### Films that contain silicon: calculated electron affinity, ionisation energy and minimum direct gap

Listed below are the electron affinity, ionisation energy and minimum direct gap of 14 films that contain silicon, as calculated using HSE06 and the VASP 6.6.1 code. These calculations were performed on structures relaxed earlier with PBE.

<table>
<tr><th>crystal</th><th>crystal structure</th><th>film</th><th>electron affinity (eV)</th><th>ionisation energy (eV)</th><th>minimum direct gap (eV)</th></tr>
<tr><td>Mg6SiGe2(100)</td><td>Immm</td><td>4.5 Å</td><td>3.102</td><td>3.939</td><td>0.84</td></tr>
<tr><td>Mg2Si(110)</td><td>–</td><td>11 Å, Mg at the surface</td><td>3.523</td><td>4.220</td><td>0.86</td></tr>
<tr><td>SiGe5(11-20)</td><td>P3m1</td><td>8.1 Å, H-capped</td><td>3.239</td><td>4.940</td><td>1.89</td></tr>
<tr><td>Si2Ge(100)</td><td>I-4m2</td><td>7.9 Å, H-capped</td><td>3.163</td><td>5.096</td><td>1.93</td></tr>
<tr><td>Si3Sn(11-20)</td><td>P3m1</td><td>12.2 Å, H-capped</td><td>3.323</td><td>4.759</td><td>1.94</td></tr>
<tr><td>SiGe3Sn2(010)</td><td>Cm</td><td>6.4 Å, H-capped</td><td>3.226</td><td>5.131</td><td>2.19</td></tr>
<tr><td>SiGe2(100)</td><td>Pmn2_1</td><td>6.0 Å, H-capped</td><td>2.897</td><td>5.152</td><td>2.26</td></tr>
<tr><td>MgSiP2(010)</td><td>Pna2_1</td><td>12.1 Å</td><td>3.707</td><td>6.137</td><td>2.53</td></tr>
<tr><td>Si5SnC6(10-10)</td><td>P31m</td><td>14.3 Å</td><td>3.789</td><td>6.393</td><td>3.00</td></tr>
<tr><td>Si2GeSn(11-20)</td><td>P3m1</td><td>4.1 Å, H-capped</td><td>2.441</td><td>5.902</td><td>3.89</td></tr>
<tr><td>BeSiN2(110)</td><td>I-42d</td><td>8.6 Å</td><td>3.090</td><td>7.107</td><td>4.22</td></tr>
<tr><td>SnSiO4(100)</td><td>I-4</td><td>5.3 Å</td><td>4.790</td><td>8.981</td><td>4.31</td></tr>
<tr><td>MgSiN2(010)</td><td>Pna2_1</td><td>13.0 Å</td><td>2.144</td><td>6.353</td><td>4.44</td></tr>
<tr><td>Si3Se2O4(100)</td><td>–</td><td>8 Å, Se at the surface</td><td>1.921</td><td>6.527</td><td>4.76</td></tr>
</table>

The minimum direct gap ranges from 0.84 eV for Mg6SiGe2(100) to 4.76 eV for Si3Se2O4(100). The data suggest that the ionisation energy is generally higher in crystals whose minimum direct gap is larger.

One departure from the trend involves MgSiN2(010) and BeSiN2(110): MgSiN2(010) has the larger minimum direct gap of the two (4.44 eV versus 4.22 eV) but the lower ionisation energy (6.353 eV versus 7.107 eV). Another departure concerns Si3Se2O4(100), whose minimum direct gap of 4.76 eV exceeds the 4.31 eV of SnSiO4(100), while its ionisation energy of 6.527 eV is lower than the 8.981 eV obtained for SnSiO4(100).